# Debye temperature, Young's modulus, mean nearest-neighbour distance and Poisson's ratio of crystals that contain lanthanum

Using VASP 6.6.1 at the r2SCAN level, we calculated the Debye temperature, Young's modulus, mean nearest-neighbour distance and Poisson's ratio of 6 crystals that contain lanthanum. The values are listed below.

```
crystal   structure  elastic Debye temperature (K)  Young's modulus (GPa)  mean nearest-neighbour distance (Å)  Poisson's ratio
LaN        wurtzite                          231.3                   59.7                                2.443           0.3925
ThLaAg4      P6/mmm                          185.2                   63.8                                2.969           0.3471
LaYO3          P3m1                          338.5                  103.5                                2.328           0.3700
LaS       rock salt                          311.5                  109.1                                2.942           0.2825
La2O3          R-3c                          334.8                  111.2                                2.398           0.3266
KLaSn2O6     P4/mmm                          540.2                  240.3                                2.186           0.2626
```

The largest mean nearest-neighbour distance here is that of ThLaAg4, 2.969 Å, and the smallest is found for KLaSn2O6, 2.186 Å. The mean nearest-neighbour distance and the Debye temperature broadly move in opposite directions. A crystal with a larger mean nearest-neighbour distance will usually have a lower Debye temperature, though not always. LaS and LaN go against this tendency. The mean nearest-neighbour distance is larger for LaS (2.942 Å) than for LaN (2.443 Å), whereas the Debye temperature of LaS, 311.5 K, is higher than that of LaN, 231.3 K.